Using VASP at the rev-vdW-DF2 level, we calculated the density of states near the Fermi level and work function of 12 single layers. The table summarizes the results. The structures used here were obtained from an earlier relaxation with PBE+D3(BJ).

\begin{tabular}{lrr}
\hline
crystal & DOS within 0.2 eV of the Fermi level (states/eV per atom) & work function (eV) \\
\hline
ScNbS4 & 0.11 & 6.245 \\
NbS2 & 0.86 & 6.243 \\
VS2 & 0.46 & 6.128 \\
NbWS4 & 0.47 & 6.073 \\
NbSe2 & 0.89 & 5.717 \\
Cr2MoS6 & 0.60 & 5.668 \\
TiSe2 & 0.31 & 5.483 \\
HfTaSe4 & 0.37 & 4.986 \\
TaSe2 & 0.62 & 4.856 \\
ReMoS4 & 0.51 & 4.740 \\
MoTe2 & 0.26 & 4.651 \\
ReMoSe4 & 0.43 & 4.559 \\
\hline
\end{tabular}

At the extremes of density of states near the Fermi level lie NbSe2, with 0.89 states/eV per atom, and ScNbS4, with 0.11 states/eV per atom. The data give no clear link between the density of states near the Fermi level and the work function.